Sheets that contain chlorine, calculated electron affinity, ionisation energy and minimum direct gap

The table below lists the electron affinity, ionisation energy and minimum direct gap of 15 sheets that contain chlorine, calculated at the HSE06@PBE level with GPAW. Structural relaxation was carried out separately, with PBE+D3(BJ), prior to these calculations.

```
crystal            form  electron affinity (eV)  ionisation energy (eV)  minimum direct gap (eV)
Re3Se4Cl       2 layers                   4.904                   6.657                      2.0
Re3S4Cl    single layer                   4.985                   7.195                      2.3
NbS2Cl2        2 layers                   3.480                   5.863                      2.4
PdPtCl4        2 layers                   4.945                   7.386                      2.5
Al2PCl         2 layers                   5.152                   6.398                      2.5
Ga2Te2ICl      2 layers                   3.790                   6.230                      2.6
GaTeCl         2 layers                   4.037                   6.979                      3.1
NaNbCl6        2 layers                   4.684                   8.592                      3.9
BiClO          2 layers                   4.535                   8.203                      4.3
ZnCd2Cl6       2 layers                   3.695                   8.855                      5.2
ZnCdCl4        2 layers                   3.568                   8.781                      5.2
CaCdCl4    single layer                   3.561                   9.022                      5.5
Mg2Br3Cl       2 layers                   2.156                   8.117                      6.0
LuYCl6         3 layers                   2.810                   9.189                      6.4
BeCl2          4 layers                   1.247                   8.472                      7.7
```

A larger minimum direct gap tends to go with a higher ionisation energy, although not in every case. Compare Ga2Te2ICl with Re3S4Cl: minimum direct gap 2.6 eV against 2.3 eV, ionisation energy 6.230 eV against 7.195 eV. Here the larger minimum direct gap comes with a lower ionisation energy, contrary to the tendency. Mg2Br3Cl and NaNbCl6 are a further exception: Mg2Br3Cl has the larger minimum direct gap (6.0 eV against 3.9 eV), yet its ionisation energy, at 8.117 eV, is lower than that of NaNbCl6 at 8.592 eV. BeCl2 shows the largest minimum direct gap in the table, at 7.7 eV, whilst Re3Se4Cl shows the smallest, at 2.0 eV.